## Computed density, formation energy and mean nearest-neighbour distance: crystals of space group I4mm

This table holds calculated density, formation energy and mean nearest-neighbour distance of 13 crystals of space group I4mm. Method: PBEsol, program: the unnamed code. Unlike the other columns, mean atomic mass needs no calculation beyond the formula.

```
crystal	density (g/cm³)	formation energy (eV/atom)	mean nearest-neighbour distance (Å)	mean atomic mass (u)
AlCoAg	8.0	-0.0972	2.49	65
BaCu4Pb3Te8	7.5	-0.3105	2.72	127
WMo3Si4Ge4	8.6	-0.3552	2.61	73
SrCuGe3	6.3	-0.3895	2.61	74
CsRbTi4P2C2	3.5	-0.4304	2.36	50
Ta2V2Si4AsP3	7.3	-0.6181	2.49	62
Ta4CrRu3N4	13.6	-0.7123	2.09	95
LaGa3Rh	7.8	-0.7145	2.60	90
Ba3Cu4PbTe8	6.8	-0.7233	2.76	118
Nb2VCN2	7.6	-0.9413	2.09	46
Zr2NbCN2	7.5	-1.3837	2.23	53
SrTaZnO4	6.8	-2.3334	2.00	57
Ba3SrZr2Nb2O12	6.3	-3.1423	2.21	53
```

Crystals with a higher mean atomic mass mostly have a larger mean nearest-neighbour distance as well. The trend fails for Ta4CrRu3N4 against Ta2V2Si4AsP3. Mean atomic mass: 95 u and 62 u. Mean nearest-neighbour distance: 2.09 Å and 2.49 Å. So Ta4CrRu3N4 has the higher mean atomic mass, yet its mean nearest-neighbour distance is smaller. Mean nearest-neighbour distance ranges from 2.00 Å for SrTaZnO4 to 2.76 Å for Ba3Cu4PbTe8.